## Density, minimum optical phonon frequency, mean nearest-neighbour distance and bulk modulus of crystals of space group Fm-3m

Here we compare density, minimum optical phonon frequency, mean nearest-neighbour distance and bulk modulus for 12 crystals of space group Fm-3m. The values come from calculations with PBEsol, run in VASP.

<table>
<tr><th>crystal</th><th>density (g/cm³)</th><th>min. optical phonon at Γ (cm⁻¹)</th><th>mean nearest-neighbour distance (Å)</th><th>bulk modulus (GPa)</th></tr>
<tr><td>NaPF6</td><td>2.3</td><td>-32.71</td><td>1.708</td><td>21.10</td></tr>
<tr><td>K2WCl6</td><td>3.5</td><td>27.23</td><td>2.594</td><td>17.29</td></tr>
<tr><td>Na3Au</td><td>4.7</td><td>72.10</td><td>3.129</td><td>21.82</td></tr>
<tr><td>Ca2SiGeO6</td><td>4.7</td><td>-191.51</td><td>1.953</td><td>211.12</td></tr>
<tr><td>K2NbSbO6</td><td>5.1</td><td>142.06</td><td>2.150</td><td>179.10</td></tr>
<tr><td>Sr2TiGeO6</td><td>5.7</td><td>44.05</td><td>2.068</td><td>185.99</td></tr>
<tr><td>K2TaVO6</td><td>5.7</td><td>-288.80</td><td>2.073</td><td>195.16</td></tr>
<tr><td>Sr2TiPbO6</td><td>6.5</td><td>-173.00</td><td>2.142</td><td>152.68</td></tr>
<tr><td>RbLiTa2O6</td><td>7.2</td><td>-205.27</td><td>2.156</td><td>205.25</td></tr>
<tr><td>ZrTiPb2O6</td><td>8.3</td><td>-140.93</td><td>2.144</td><td>180.08</td></tr>
<tr><td>In3Bi</td><td>8.3</td><td>59.02</td><td>3.294</td><td>43.28</td></tr>
<tr><td>LuAl2BiO6</td><td>8.8</td><td>-294.84</td><td>2.003</td><td>213.04</td></tr>
</table>

Crystals with a higher bulk modulus mostly have a lower minimum optical phonon frequency. The trend is not strict. K2NbSbO6 goes against this. Its bulk modulus is higher than that of NaPF6, 179.10 GPa against 21.10 GPa. Yet its minimum optical phonon frequency is higher: 142.06 cm⁻¹ against -32.71 cm⁻¹. Group the crystals by whether they contain oxygen. There are 8 that do, with a mean bulk modulus of 190.30 GPa. The others have a mean of 25.87 GPa.

In phonon tables, imaginary frequencies are usually listed as negative numbers. That convention is used here too. Any such value means this form of the structure is not stable.